### Volume per atom and longitudinal speed of sound computed for crystals that contain magnesium

For 19 crystals that contain magnesium I have put together the volume per atom and longitudinal speed of sound below. None of these numbers are measured. They come from MACE-MPA-0+D3(BJ) calculations run in MACE 0.3.16.

```json
[
  {"crystal": "Mg4SiGeO8", "structure": "F-43m", "volume per atom (Å³)": 9.91, "longitudinal speed of sound (km/s)": 8.845},
  {"crystal": "SrMgTi2O6", "structure": "Fm-3m", "volume per atom (Å³)": 11.61, "longitudinal speed of sound (km/s)": 8.546},
  {"crystal": "Mg4ZnO5", "structure": "C2/m", "volume per atom (Å³)": 9.44, "longitudinal speed of sound (km/s)": 8.488},
  {"crystal": "Mg4Zn3O7", "structure": "R3m", "volume per atom (Å³)": 9.60, "longitudinal speed of sound (km/s)": 7.610},
  {"crystal": "CaMg7Si4", "structure": "P-43m", "volume per atom (Å³)": 21.29, "longitudinal speed of sound (km/s)": 6.927},
  {"crystal": "Mg3ZnSiGeO8", "structure": "P3m1", "volume per atom (Å³)": 10.88, "longitudinal speed of sound (km/s)": 6.566},
  {"crystal": "Mg2Zn3O5", "structure": "Imm2", "volume per atom (Å³)": 12.05, "longitudinal speed of sound (km/s)": 6.531},
  {"crystal": "Mg3ZnGe2O8", "structure": "P-3m1", "volume per atom (Å³)": 11.14, "longitudinal speed of sound (km/s)": 6.395},
  {"crystal": "BaNa2MgN2O8", "structure": "P-3", "volume per atom (Å³)": 11.79, "longitudinal speed of sound (km/s)": 5.555},
  {"crystal": "MgSc3HfIn3O12", "structure": "C2", "volume per atom (Å³)": 14.53, "longitudinal speed of sound (km/s)": 5.315},
  {"crystal": "Mg4HfTiS8", "structure": "P222_1", "volume per atom (Å³)": 20.31, "longitudinal speed of sound (km/s)": 5.229},
  {"crystal": "MgZn2CdO4", "structure": "Amm2", "volume per atom (Å³)": 13.71, "longitudinal speed of sound (km/s)": 5.156},
  {"crystal": "Mg2CdSeS2", "structure": "Cmc2_1", "volume per atom (Å³)": 24.53, "longitudinal speed of sound (km/s)": 4.612},
  {"crystal": "Mg2SnSe3", "structure": "Immm", "volume per atom (Å³)": 22.53, "longitudinal speed of sound (km/s)": 4.516},
  {"crystal": "Mg4HfTiSe8", "structure": "P222_1", "volume per atom (Å³)": 23.82, "longitudinal speed of sound (km/s)": 4.042},
  {"crystal": "Mg2Cd6TeSe4S3", "structure": "Cm", "volume per atom (Å³)": 27.48, "longitudinal speed of sound (km/s)": 3.668},
  {"crystal": "MgSn5O6", "structure": "Cm", "volume per atom (Å³)": 17.90, "longitudinal speed of sound (km/s)": 3.572},
  {"crystal": "MgZnCdTe3", "structure": "P3m1", "volume per atom (Å³)": 32.25, "longitudinal speed of sound (km/s)": 3.525},
  {"crystal": "Mg5ZnHg2Te4S4", "structure": "P1", "volume per atom (Å³)": 27.58, "longitudinal speed of sound (km/s)": 3.443}
]
```

The volume per atom ranges from 9.44 Å³ for Mg4ZnO5 up to 32.25 Å³ for MgZnCdTe3. On the whole, the longitudinal speed of sound goes down as the volume per atom goes up: where the volume per atom is larger, the longitudinal speed of sound is mostly lower. Compare CaMg7Si4 with BaNa2MgN2O8: the volume per atom is 21.29 Å³ for CaMg7Si4 and 11.79 Å³ for BaNa2MgN2O8, so CaMg7Si4 has the larger volume per atom. Even so, its longitudinal speed of sound of 6.927 km/s is higher than the 5.555 km/s of BaNa2MgN2O8. Although SrMgTi2O6 and BaNa2MgN2O8 hardly differ in volume per atom (11.61 Å³, 11.79 Å³), they differ clearly in longitudinal speed of sound (8.546 km/s, 5.555 km/s).

Calculations of this sort don't establish that each crystal can be made, and some of them exist only on paper.